Computed values of the band gap, elastic constant C33, Young's modulus and Debye temperature are given for 6 crystals that contain potassium. We used PBEsol within VASP.

```
crystal	band gap (eV)	C33 (GPa)	Young's modulus (GPa)	elastic Debye temperature (K)
K2AgBr3 (P-3m1)	2.38	32	17	136.0
KNaI2 (R-3m)	3.68	23	19	144.0
K2BrClO6 (R3m)	4.34	18	30	263.1
KHgAs (P6_3/mmc)	0.00	28	42	181.1
KCdAs (P4/nmm)	0.17	43	43	212.6
KMnCuS2 (I-4m2)	0.16	57	51	282.9
```

In most cases, the crystals with a larger band gap have a lower elastic constant C33. KCdAs and KHgAs run against this trend. KCdAs has the larger band gap (0.17 eV against 0.00 eV). Yet its elastic constant C33 is higher (43 GPa against 28 GPa).